**Crystals of space group P3m1 that contain carbon, calculated density, volume per atom and density of states near the Fermi level**

Below are calculated values of the density, volume per atom and density of states near the Fermi level for 16 crystals of space group P3m1 that contain carbon. The method throughout was PBEsol, run in the unnamed plane-wave code.

| crystal | density (g/cm³) | volume per atom (Å³) | DOS within 0.2 eV of the Fermi level (states/eV per atom) |
|---|---|---|---|
| RuW3CN3 | 14.53 | 10.1 | 0.6 |
| Hf2WCN2 | 14.31 | 11.2 | 0.5 |
| TaWMoC3 | 13.16 | 10.4 | 0.4 |
| Hf2VCN2 | 11.61 | 10.7 | 0.4 |
| HfTaNb2C2 | 11.10 | 14.2 | 0.7 |
| HfTi2CN2 | 8.47 | 10.3 | 0.4 |
| TaMo2SiC4 | 7.57 | 12.3 | 0.2 |
| TiWSiC3 | 6.85 | 11.9 | 0.4 |
| GeSn3C2 | 6.40 | 19.6 | 0.2 |
| VMo2SiC4 | 5.68 | 11.6 | 0.4 |
| Ge3C | 5.63 | 17.0 | 0.2 |
| SiGe6C | 5.03 | 19.7 | 0.1 |
| NbAlC2 | 4.88 | 12.2 | 0.2 |
| SiGe2C | 4.83 | 15.9 | 0.2 |
| SrGeCO | 4.19 | 18.6 | 0.9 |
| Si3Ge2C | 3.87 | 17.3 | 0.1 |

The volume per atom is largest for SiGe6C (19.7 Å³) and smallest for RuW3CN3 (10.1 Å³). Where the volume per atom is larger, the density is mostly lower, though not in every case.

HfTaNb2C2 goes against this: its volume per atom is larger than that of VMo2SiC4 (14.2 Å³ against 11.6 Å³), yet its density is higher (11.10 g/cm³ against 5.68 g/cm³). HfTaNb2C2 is denser than VMo2SiC4 despite its larger volume per atom, because its atoms are heavier on average (94.88 u against 39.87 u). Splitting the table, the 6 crystals that contain germanium average 18.0 Å³ in volume per atom, and the rest average 11.5 Å³. With a volume per atom of 10.1 Å³, RuW3CN3 is very near HfTi2CN2 at 10.3 Å³. The density is another matter: 14.53 g/cm³ against 8.47 g/cm³.